The table below lists the outward shift of the neighbours, maximum shift of a host atom, defect formation energy and density of states near the Fermi level of 6 point defects in crystals that contain titanium, as calculated with PBE in the unnamed plane-wave code.

<table>
<tr><th>crystal</th><th>crystal structure</th><th>defect</th><th>mean outward shift of neighbours (Å)</th><th>max. shift of a host atom (Å)</th><th>defect formation energy (eV)</th><th>DOS within 0.4 eV of the Fermi level (states/eV per atom)</th></tr>
<tr><td>Ti2Ta2NbC5</td><td>Cm</td><td>Nb-on-Ti antisite (site 1 of 2), cell of 30 atoms</td><td>0.024</td><td>0.03</td><td>0.75</td><td>0.316</td></tr>
<tr><td>Ti3MoSi8</td><td>Imm2</td><td>Ti vacancy (site 2 of 2), cell of 35 atoms</td><td>-0.111</td><td>0.21</td><td>2.14</td><td>0.390</td></tr>
<tr><td>Ti2SiGe</td><td>C2/m</td><td>Si-on-Ge antisite, +2.4% biaxial strain in the (001) plane, cell of 36 atoms</td><td>-0.047</td><td>0.37</td><td>-0.20</td><td>0.614</td></tr>
<tr><td>Ti5Nb2N7</td><td>C2/m</td><td>N vacancy (site 4 of 4), cell of 41 atoms</td><td>0.073</td><td>0.10</td><td>2.10</td><td>0.434</td></tr>
<tr><td>TiTaN2</td><td>P-3m1</td><td>Ti vacancy, cell of 35 atoms</td><td>0.118</td><td>0.19</td><td>2.65</td><td>0.503</td></tr>
<tr><td>ZrTi5N6</td><td>C2/m</td><td>Zr-on-Ti antisite (site 1 of 3), cell of 24 atoms</td><td>0.061</td><td>0.06</td><td>0.24</td><td>0.402</td></tr>
</table>

The maximum shift of a host atom ranges from 0.03 Å for the Nb-on-Ti antisite in Ti2Ta2NbC5 to 0.37 Å for the Si-on-Ge antisite in Ti2SiGe. The maximum shift of a host atom and the density of states near the Fermi level tend to increase together: where the maximum shift of a host atom is larger, the density of states near the Fermi level is mostly higher too. One departure from this pattern concerns the Ti vacancy in Ti3MoSi8 and the N vacancy in Ti5Nb2N7. The maximum shift of a host atom of the Ti vacancy in Ti3MoSi8 is larger (0.21 Å against 0.10 Å), while its density of states near the Fermi level is lower (0.390 states/eV per atom against 0.434 states/eV per atom). The defects are neutral, and their energies refer to atoms exchanged with the pure elements.